## Calculated lattice parameter a, elastic constant C12 and shear modulus for crystals with the zinc-blende structure

Listed below are 6 crystals with the zinc-blende structure together with their lattice parameter a, elastic constant C12 and shear modulus. The values come from SCAN calculations performed in VASP.

```
crystal	a (Å)	C12 (GPa)	shear modulus (GPa)
HgSe	6.153	46	14
ZnSe	5.642	53	30
GaAs	5.666	49	38
AlAs	5.672	56	46
ZnO	4.552	136	55
SiGe	5.547	54	63
```

Of all entries, ZnO shows the highest elastic constant C12 (136 GPa). At the other end stands HgSe, with 46 GPa. In general, the elastic constant C12 rises with the shear modulus, though not in every case. A case that does not fit is the comparison of GaAs (shear modulus 38 GPa, elastic constant C12 49 GPa) with ZnSe (shear modulus 30 GPa, elastic constant C12 53 GPa), where the higher shear modulus is accompanied by a lower elastic constant C12.